Crystals of space group C2/m: volume per atom and density

For 17 crystals of space group C2/m, the table gives the volume per atom and density calculated with PET-OMat-S+D3(BJ) in UPET 0.3.1. The column for mean atomic mass is derived from the formula alone.

| crystal | mean atomic mass (u) | volume per atom (Å³) | density (g/cm³) |
|---|---|---|---|
| Ge3PbO8 | 46.1 | 10.7 | 7.2 |
| B2PN | 16.7 | 11.7 | 2.4 |
| Sc2InN3 | 41.1 | 11.7 | 5.8 |
| YSc6InN8 | 36.6 | 11.8 | 5.1 |
| Sr6ZnRu2O12 | 46.9 | 14.0 | 5.6 |
| NbAs2 | 80.9 | 17.8 | 7.6 |
| NiPS3 | 37.2 | 17.8 | 3.5 |
| Ga2AsP | 61.3 | 21.8 | 4.7 |
| GaAuCl4 | 68.1 | 23.6 | 4.8 |
| Sb2As2Te3S3 | 87.2 | 25.8 | 5.6 |
| InBiSe3 | 112.1 | 26.6 | 7.0 |
| ScAuBr4 | 93.6 | 29.2 | 5.3 |
| Sb2Te2S | 106.2 | 29.4 | 6.0 |
| YCl3 | 48.8 | 30.0 | 2.7 |
| AlTe | 77.3 | 30.3 | 4.2 |
| Bi4AsTe4I | 154.8 | 33.0 | 7.8 |
| RbKLa2Te4 | 114.1 | 38.7 | 4.9 |

The largest volume per atom in the table belongs to RbKLa2Te4 (38.7 Å³), the smallest to Ge3PbO8 (10.7 Å³). In most cases, the crystals whose mean atomic mass is higher also have a larger volume per atom. Compared with YCl3, NbAs2 has the higher mean atomic mass (80.9 u against 48.8 u), yet its volume per atom, at 17.8 Å³ against 30.0 Å³, is smaller. InBiSe3 and AlTe also run against the trend. With 112.1 u against 77.3 u, InBiSe3 has the higher mean atomic mass, but its volume per atom of 26.6 Å³ is smaller than the 30.3 Å³ found for AlTe.